# Surface energy and band gap of films that contain gallium: calculated values

Below are 10 films that contain gallium. Their surface energy and band gap were computed at the PBEsol level with GPAW 26.7.0.

```
crystal,crystal structure,film,surface energy (J/m²),band gap (eV)
Zr3Ga2(100),P4/mbm,14.5 Å,2.2,0.000
Mg4GaBi(11-20),R-3m,7.0 Å,0.7,0.000
Al2GaSb3(010),Cm,19.6 Å,0.6,0.534
Al2Ga3Sb5(100),Imm2,6.5 Å,0.6,0.000
Ti2GaSeS2(100),C2,14.1 Å,0.2,0.000
GaAgTeSe(11-20),P3m1,7.7 Å,-0.2,1.047
LiGaAg2(110),Heusler,4.4 Å,0.9,0.000
AlGaInSb3(010),Cm,19.9 Å,0.5,0.558
AlGaAu(110),P4mm,10.8 Å,0.8,0.000
Ta3Ga2(100),P4/mbm,10.3 Å,2.9,0.000
```

A tendency appears when we sort by the surface energy. As the surface energy becomes higher, the band gap mostly becomes smaller. An example against the trend is Al2GaSb3(010) compared with Ti2GaSeS2(100). With 0.6 J/m² against 0.2 J/m², Al2GaSb3(010) has the higher surface energy. Its band gap, however, is larger: 0.534 eV against 0.000 eV. The highest surface energy in the table belongs to Ta3Ga2(100), at 2.9 J/m². The lowest belongs to GaAgTeSe(11-20), at -0.2 J/m².